# Elastic constant C12, Young's modulus and mean nearest-neighbour distance of crystals of space group P4/mmm

Using PET-OMat-S as implemented in UPET, the elastic constant C12, Young's modulus and mean nearest-neighbour distance of 16 crystals of space group P4/mmm were calculated. The results are shown below.

```json
[
  {"crystal": "Co2Ni5Pt", "C12 (GPa)": 142.9, "Young's modulus (GPa)": 243, "mean nearest-neighbour distance (Å)": 2.493},
  {"crystal": "Ta2VMo3", "C12 (GPa)": 159.5, "Young's modulus (GPa)": 143, "mean nearest-neighbour distance (Å)": 2.740},
  {"crystal": "AlNi6Au", "C12 (GPa)": 161.7, "Young's modulus (GPa)": 187, "mean nearest-neighbour distance (Å)": 2.517},
  {"crystal": "La2NiGeO6", "C12 (GPa)": 87.6, "Young's modulus (GPa)": 210, "mean nearest-neighbour distance (Å)": 2.054},
  {"crystal": "Al5CuWMo", "C12 (GPa)": 117.5, "Young's modulus (GPa)": 245, "mean nearest-neighbour distance (Å)": 2.678},
  {"crystal": "TaNbSi2", "C12 (GPa)": 171.9, "Young's modulus (GPa)": 115, "mean nearest-neighbour distance (Å)": 2.581},
  {"crystal": "MgHgTeSe", "C12 (GPa)": 41.7, "Young's modulus (GPa)": 62, "mean nearest-neighbour distance (Å)": 2.934},
  {"crystal": "Fe2Co4GePb", "C12 (GPa)": 64.4, "Young's modulus (GPa)": 136, "mean nearest-neighbour distance (Å)": 2.513},
  {"crystal": "TiCu2W", "C12 (GPa)": 147.1, "Young's modulus (GPa)": 157, "mean nearest-neighbour distance (Å)": 2.694},
  {"crystal": "Sc2ZnPb", "C12 (GPa)": 64.2, "Young's modulus (GPa)": 53, "mean nearest-neighbour distance (Å)": 2.997},
  {"crystal": "Ti3Nb2MoN6", "C12 (GPa)": 274.4, "Young's modulus (GPa)": 196, "mean nearest-neighbour distance (Å)": 2.123},
  {"crystal": "InAlN2", "C12 (GPa)": 45.2, "Young's modulus (GPa)": 299, "mean nearest-neighbour distance (Å)": 2.220},
  {"crystal": "GaCuRe2", "C12 (GPa)": 222.5, "Young's modulus (GPa)": 173, "mean nearest-neighbour distance (Å)": 2.603},
  {"crystal": "Cu3Ru", "C12 (GPa)": 138.8, "Young's modulus (GPa)": 145, "mean nearest-neighbour distance (Å)": 2.564},
  {"crystal": "Cs2InAuI6", "C12 (GPa)": 11.4, "Young's modulus (GPa)": 20, "mean nearest-neighbour distance (Å)": 3.197},
  {"crystal": "V2GaNiN", "C12 (GPa)": 107.1, "Young's modulus (GPa)": 177, "mean nearest-neighbour distance (Å)": 2.103}
]
```

InAlN2 shows the highest Young's modulus in the table (299 GPa), while the lowest belongs to Cs2InAuI6 (20 GPa). Where the mean nearest-neighbour distance is larger, the Young's modulus is mostly lower. For Al5CuWMo (mean nearest-neighbour distance 2.678 Å, Young's modulus 245 GPa) and Fe2Co4GePb (mean nearest-neighbour distance 2.513 Å, Young's modulus 136 GPa), the tendency fails: the larger mean nearest-neighbour distance belongs to Al5CuWMo, yet its Young's modulus is higher. For the 3 crystals in the table that contain aluminium, the mean Young's modulus comes to 244 GPa. The remaining crystals have a mean of 141 GPa.